The table lists the mean nearest-neighbour distance and work function of 11 films that contain niobium, calculated with PBEsol in the unnamed code.

```
crystal,crystal structure,film,mean nearest-neighbour distance (Å),work function (eV)
Nb5Cd9Ag6(111),–,"12 Å, Ag at the surface",2.902,4.322
Nb2N3(10-10),P-3m1,5.2 Å,1.771,3.850
TaNbSe8(110),P422,8.3 Å,2.450,4.049
Nb3V13Pt2(101),–,"11 Å, Nb at the surface",2.517,3.715
TaNbC(11-20),P3m1,9.3 Å,2.122,3.556
Hf2Nb6Ru(101),–,"9 Å, Hf at the surface",2.713,3.492
NbW8(100),I4/mmm,9.5 Å,2.642,4.426
NbSn2(010),Fddd,7.4 Å,2.811,4.141
Nb8Au(101),I4/mmm,6.4 Å,2.673,3.790
Nb8Ru(101),I4/mmm,9.2 Å,2.641,3.770
TaNb3Ru4(010),–,"12 Å, Nb at the surface",2.615,4.474
```

Of all entries, TaNb3Ru4(010) reaches the largest work function (4.474 eV), while Hf2Nb6Ru(101) shows the smallest (3.492 eV). In this table, the work function and the mean nearest-neighbour distance show no clear relation.